For this report I calculated the Fermi velocity and density of states near the Fermi level of 10 crystals that contain ruthenium with revTPSS, using VASP, and the results are collected in the table. Before these calculations, I had relaxed the crystal structures with PBE. The mean atomic mass in the table is not a result of my calculations. It follows directly from the formula of each crystal.

| crystal | mean atomic mass (u) | mean Fermi velocity (×10⁵ m/s) | DOS within 0.2 eV of the Fermi level (states/eV per atom) |
|---|---|---|---|
| YHfRu2 (P4/mmm) | 117.38 | 7.0 | 0.40 |
| IrRuSiGe (P4mm) | 98.50 | 4.8 | 0.48 |
| NiRuSiGe (P4mm) | 65.12 | 4.8 | 0.35 |
| PtRuSiGe (P4mm) | 99.22 | 4.5 | 0.39 |
| PdRuSiGe (P4mm) | 77.05 | 4.3 | 0.36 |
| NiRu (R-3m) | 79.88 | 3.7 | 1.32 |
| TiNbRu2 (P4/mmm) | 85.73 | 3.4 | 0.77 |
| CuRu (C2/m) | 82.31 | 3.3 | 0.84 |
| NiCuRu (I4mm) | 74.44 | 2.7 | 1.26 |
| TiNbAlRu (F-43m) | 67.21 | 2.5 | 1.30 |

As far as I can see, the density of states near the Fermi level tends to be lower where the Fermi velocity is higher, with some exceptions. For IrRuSiGe and PdRuSiGe, the relation is reversed. The Fermi velocity of IrRuSiGe is higher (4.8 ×10⁵ m/s against 4.3 ×10⁵ m/s), but its density of states near the Fermi level is higher (0.48 states/eV per atom against 0.36 states/eV per atom). Likewise, NiRu has a higher Fermi velocity than CuRu (3.7 ×10⁵ m/s and 3.3 ×10⁵ m/s), while the density of states near the Fermi level I calculated for NiRu, 1.32 states/eV per atom, is higher than the 0.84 states/eV per atom I got for CuRu. For NiRuSiGe 4.8 ×10⁵ m/s, PdRuSiGe 4.3 ×10⁵ m/s, PtRuSiGe 4.5 ×10⁵ m/s, where only one element changes down a group, I found that the Fermi velocity neither increases nor decreases throughout. Of all the crystals in the table, YHfRu2 has the highest Fermi velocity (7.0 ×10⁵ m/s) and TiNbAlRu the lowest (2.5 ×10⁵ m/s).